## Table of mean nearest-neighbour distance and formation energy for crystals of space group C2/m

The table below gives the mean nearest-neighbour distance and formation energy of 9 crystals of space group C2/m, which I calculated with PET-OMat-S in UPET. I did not calculate the mean atomic mass. It follows from the chemical formula.

\begin{tabular}{lrrr}
\hline
crystal & mean atomic mass (u) & mean nearest-neighbour distance (Å) & formation energy (eV/atom) \\
\hline
Ti7C2N5 & 31 & 2.1179 & -1.549 \\
LaFe2Ir2As12 & 90 & 2.4348 & -0.469 \\
TaMo3N2 & 83 & 2.1206 & -0.424 \\
Co4RuSi10 & 41 & 2.3020 & -0.407 \\
Al3Co2Cu & 44 & 2.4827 & -0.220 \\
FeNi & 57 & 2.4579 & -0.028 \\
Co3Ni2 & 59 & 2.4586 & 0.003 \\
HfTi2 & 91 & 2.9230 & 0.031 \\
GaInSbP & 84 & 2.8239 & 0.126 \\
\hline
\end{tabular}

At the top end of formation energy is GaInSbP with 0.126 eV/atom. At the bottom end is Ti7C2N5 with −1.549 eV/atom. As a rule, a higher formation energy goes with a larger mean nearest-neighbour distance in this table, with some exceptions. TaMo3N2 and LaFe2Ir2As12 go against this: TaMo3N2 has the higher formation energy of the two (−0.424 eV/atom against −0.469 eV/atom), yet its mean nearest-neighbour distance is smaller (2.1206 Å against 2.4348 Å).